Here are 8 crystals that contain lanthanum, each with its Fermi velocity and volume per atom. None of these numbers is measured. They come from PBE calculations that I ran in Quantum ESPRESSO.

| crystal | structure | mean Fermi velocity (×10⁵ m/s) | volume per atom (Å³) |
|---|---|---|---|
| La2ZnPd | P4/mmm | 3.7 | 25.825 |
| LaCu2 | P6/mmm | 5.3 | 20.852 |
| LaZnAg | P-6m2 | 4.0 | 23.858 |
| LaAlSi | P-6m2 | 4.2 | 22.966 |
| LaCuAg | P-6m2 | 4.9 | 23.172 |
| LaSn3 | Cu3Au type | 6.0 | 27.893 |
| La2CdSi | Amm2 | 2.0 | 28.792 |
| LaPbP | P-6m2 | 5.1 | 27.540 |

I looked for a link between the Fermi velocity and the volume per atom in these crystals and did not find a clear one. Of all the crystals in the table, La2CdSi has the largest volume per atom, 28.792 Å³. The smallest volume per atom, 20.852 Å³, belongs to LaCu2.